# A table of distance to the site's neighbours and change in volume per atom for point defects in crystals that contain germanium

We calculated the distance to the site's neighbours and change in volume per atom of 11 point defects in crystals that contain germanium with GFN1-xTB in tblite and list the results below.

| crystal | crystal structure | defect | mean distance to neighbours (Å) | change in volume (%) |
|---|---|---|---|---|
| Si3Ge4Sn | Amm2 | 25% Sb, +2.4% biaxial strain in the (001) plane | 2.70 | 1.661 |
| SiGe | P-3m1 | 4.17% Pb | 2.67 | 1.446 |
| GeSn | wurtzite | 5.56% Sb | 2.81 | 1.183 |
| SiGe3 | P6_3mc | Al-doped, −1.6% biaxial strain in the (0001) plane, cell of 32 atoms | 2.45 | 0.644 |
| SiGe4C | P3m1 | Al-doped, cell of 24 atoms | 2.44 | 0.476 |
| SiGe3Sn2 | P3m1 | P-doped, cell of 24 atoms | 2.53 | -0.801 |
| Ge5Sn3 | P3m1 | 16.7% In | 2.68 | -1.010 |
| Ge3Sn | Pmn2_1 | 4.17% B | 2.19 | -3.238 |
| Si2Ge3Sn | I-4m2 | C-doped, +1% biaxial strain in the (001) plane, cell of 30 atoms | 2.11 | -3.259 |
| Ge5Sn | Imm2 | 10% As, +1.6% biaxial strain in the (100) plane | 2.57 | -3.660 |
| SiGe2Sn | P-4m2 | 25% B | 2.14 | -9.104 |

The distance to the site's neighbours ranges from 2.11 Å for C-doped Si2Ge3Sn to 2.81 Å for GeSn with 5.56% Sb. Crystals with a larger change in volume per atom tend to have a larger distance to the site's neighbours as well. Compared with Ge5Sn3 with 16.7% In, Al-doped SiGe3 has a larger change in volume per atom (0.644 % against -1.010 %) but a smaller distance to the site's neighbours (2.45 Å against 2.68 Å), contrary to the trend.